### Results for crystals that contain iridium: Fermi velocity and degree of spin polarisation near the Fermi level

For 10 crystals that contain iridium, the Fermi velocity and degree of spin polarisation near the Fermi level were calculated with r2SCAN using VASP, and the results are given below. Structural relaxation had been done earlier with PBE, and those structures were used as input. The mean atomic mass was not a result of the calculations. It followed directly from the formula.

```json
[
  {"crystal": "FePt2Ir", "structure": "Heusler", "mean atomic mass (u)": 159.6, "mean Fermi velocity (×10⁵ m/s)": 3.3, "degree of spin polarisation (%)": 7.6},
  {"crystal": "MnAuIr2", "structure": "Pmm2", "mean atomic mass (u)": 159.1, "mean Fermi velocity (×10⁵ m/s)": 3.1, "degree of spin polarisation (%)": 2.7},
  {"crystal": "FeIr3", "structure": "Cu3Au type", "mean atomic mass (u)": 158.1, "mean Fermi velocity (×10⁵ m/s)": 4.2, "degree of spin polarisation (%)": 22.2},
  {"crystal": "FeNiIr2", "structure": "P4/mmm", "mean atomic mass (u)": 124.7, "mean Fermi velocity (×10⁵ m/s)": 3.6, "degree of spin polarisation (%)": 44.8},
  {"crystal": "CoIrRu", "structure": "Imm2", "mean atomic mass (u)": 117.4, "mean Fermi velocity (×10⁵ m/s)": 4.1, "degree of spin polarisation (%)": 21.6},
  {"crystal": "NiIrRu", "structure": "P3m1", "mean atomic mass (u)": 117.3, "mean Fermi velocity (×10⁵ m/s)": 4.2, "degree of spin polarisation (%)": 19.6},
  {"crystal": "NiCuIr", "structure": "P3m1", "mean atomic mass (u)": 104.8, "mean Fermi velocity (×10⁵ m/s)": 3.9, "degree of spin polarisation (%)": 8.9},
  {"crystal": "Co2AgIr", "structure": "P3m1", "mean atomic mass (u)": 104.5, "mean Fermi velocity (×10⁵ m/s)": 3.7, "degree of spin polarisation (%)": 42.7},
  {"crystal": "Co2Ir", "structure": "CdI2 type", "mean atomic mass (u)": 103.4, "mean Fermi velocity (×10⁵ m/s)": 3.8, "degree of spin polarisation (%)": 66.8},
  {"crystal": "Co3Ir", "structure": "R-3m", "mean atomic mass (u)": 92.3, "mean Fermi velocity (×10⁵ m/s)": 3.9, "degree of spin polarisation (%)": 65.3}
]
```

The highest degree of spin polarisation near the Fermi level was found for Co2Ir, at 66.8 %. The lowest degree of spin polarisation near the Fermi level belonged to MnAuIr2, at 2.7 %. As a tendency, the degree of spin polarisation near the Fermi level was lower for crystals with a higher mean atomic mass. One exception was FeIr3: its mean atomic mass was higher than that of NiCuIr (158.1 u against 104.8 u), yet its degree of spin polarisation near the Fermi level was higher (22.2 % against 8.9 %). FeNiIr2 also departed from the tendency when compared with NiIrRu. Its mean atomic mass was higher (124.7 u against 117.3 u), but its degree of spin polarisation near the Fermi level was higher (44.8 % against 19.6 %). Of the entries, 4 contain cobalt. Their mean degree of spin polarisation near the Fermi level was 49.1 %, compared with 17.6 % for the others. NiCuIr and Co2AgIr had nearly the same mean atomic mass (104.8 u and 104.5 u), but their degree of spin polarisation near the Fermi level differed clearly (8.9 % against 42.7 %).